### Worked example with crystals of space group P4mm and their Young's modulus, elastic constant C11, minimum optical phonon frequency and elastic constant C12

Each row of the table below is one of 11 crystals of space group P4mm. The columns give the Young's modulus, elastic constant C11, minimum optical phonon frequency and elastic constant C12, which we calculated with PET-OMat-S in UPET 0.3.1.

| crystal | Young's modulus (GPa) | C11 (GPa) | min. optical phonon at Γ (cm⁻¹) | C12 (GPa) |
|---|---|---|---|---|
| LaYAu2Bi4 | 48 | 81.54 | 29 | 41.30 |
| Gd2AlCo2As | 82 | 103.40 | 80 | 10.58 |
| MnCrInCu | 93 | 115.94 | 110 | 61.61 |
| AlFeCoNi | 155 | 182.97 | 183 | 149.00 |
| Mn2Al2GaSi | 156 | 183.25 | 140 | 106.74 |
| Al3FeNi3Cu | 181 | 198.93 | 117 | 163.31 |
| ZrHfCu2Si4 | 201 | 225.84 | 113 | 104.43 |
| MnFeCoNi | 210 | 246.39 | 153 | -69.67 |
| NbAlCuRh | 206 | 272.76 | 137 | 95.29 |
| Ti2TaWN2 | 240 | 371.68 | 74 | 217.92 |
| Ni3Pt2Ru3 | 314 | 374.98 | 109 | 173.03 |

The Young's modulus and the elastic constant C11 tended to move together. Crystals whose Young's modulus was higher mostly had an elastic constant C11 that was higher. The trend breaks for MnFeCoNi and NbAlCuRh. Although the Young's modulus of MnFeCoNi is higher (210 GPa, compared with 206 GPa for NbAlCuRh), the elastic constant C11 of MnFeCoNi is lower (246.39 GPa, compared with 272.76 GPa). The highest Young's modulus in the table belonged to Ni3Pt2Ru3, with 314 GPa, and the lowest to LaYAu2Bi4, with 48 GPa.